### Results for crystals that contain aluminium: volume per atom, formation energy and minimum direct gap

For 13 crystals that contain aluminium, volume per atom, formation energy and minimum direct gap were calculated with PBE using CP2K. The results are given below. Mean atomic masses are derived from the formulas, not from the calculations.

\begin{tabular}{lrrrrr}
\hline
crystal & structure & volume per atom (Å³) & formation energy (eV/atom) & mean atomic mass (u) & minimum direct gap (eV) \\
\hline
YScAl2N4 & P-42m & 13.42 & -1.34 & 30.48 & 1.76 \\
AlCuMo2O8 & P2 & 10.64 & -1.90 & 34.20 & 0.63 \\
Y2AlN3 & P-3m1 & 12.74 & -1.42 & 41.14 & 1.49 \\
LaAlO3 & I4/mcm & 11.19 & -3.24 & 42.78 & 3.51 \\
Y4AlN5 & C2/m & 13.70 & -1.51 & 45.26 & 1.05 \\
Al2Ga5InP8 & Cm & 21.68 & -0.47 & 47.82 & 1.14 \\
AlCuW2O8 & P2 & 10.67 & -2.11 & 48.85 & 0.75 \\
Al4SbAs2P & I-42m & 24.40 & -0.45 & 51.31 & 1.25 \\
AlGaIn2P4 & P3m1 & 23.77 & -0.38 & 56.28 & 0.62 \\
AlGaIn2P4 & Cm & 23.65 & -0.40 & 56.28 & 1.05 \\
AlInAsP & Pmn2\_1 & 24.91 & -0.39 & 61.92 & 0.65 \\
AlGaSbP & R3m & 25.55 & -0.26 & 62.36 & 0.25 \\
Al4GaSb5 & R3m & 30.41 & -0.19 & 78.65 & 0.56 \\
\hline
\end{tabular}

Volume per atom and formation energy tend to move together here. Crystals with a larger volume per atom mostly show a higher formation energy. Compared with AlCuMo2O8, LaAlO3 has a larger volume per atom (11.19 Å³ against 10.64 Å³) but a lower formation energy (-3.24 eV/atom against -1.90 eV/atom), contrary to the tendency. The largest volume per atom in the table belongs to Al4GaSb5 (30.41 Å³), the smallest to AlCuMo2O8 (10.64 Å³). The 3 crystals that contain oxygen have a mean volume per atom of 10.83 Å³. For the others the mean is 21.42 Å³.